**Table of minimum direct gap and electron affinity for a set of films that contain cadmium**

We ran PBEsol+D3 calculations in SIESTA 5.4.2 for 9 films that contain cadmium. The table gives the resulting minimum direct gap and electron affinity for each of them. All calculations start from structures relaxed earlier with PBE.

```
crystal,crystal structure,film,minimum direct gap (eV),electron affinity (eV)
SrCdGeTe4(100),P-42m,4.2 Å,1.451,3.88
Mg2ZnCdO4(11-20),P3m1,5.1 Å,1.584,3.66
MgCd2SeS2(11-20),P3m1,6.3 Å,2.173,3.71
Cd3Hg2SeS4(11-20),R3m,6.4 Å,1.511,4.08
Zn3CdO4(11-20),P3m1,8.4 Å,1.068,4.59
MgCd4Se5(11-20),R3m,6.5 Å,1.784,3.91
ZnCdO2(11-20),R3m,6.9 Å,1.030,4.54
Zn2CdO3(11-20),P3m1,8.4 Å,0.965,4.75
Cd2SiO4(010),Pbam,4.9 Å,0.365,4.40
```

There is a general tendency for a larger minimum direct gap to come with a smaller electron affinity, with some exceptions. An exception to this trend shows up with Zn3CdO4(11-20) and Cd2SiO4(010). Although Zn3CdO4(11-20) has the larger minimum direct gap of the two (1.068 eV against 0.365 eV), its electron affinity is larger, at 4.59 eV against 4.40 eV. For the 3 entries that contain magnesium, the mean electron affinity comes to 3.76 eV, while the remaining crystals average 4.37 eV. Zn2CdO3(11-20) stands out with the largest electron affinity in the table (4.75 eV), and Mg2ZnCdO4(11-20) has the smallest electron affinity (3.66 eV).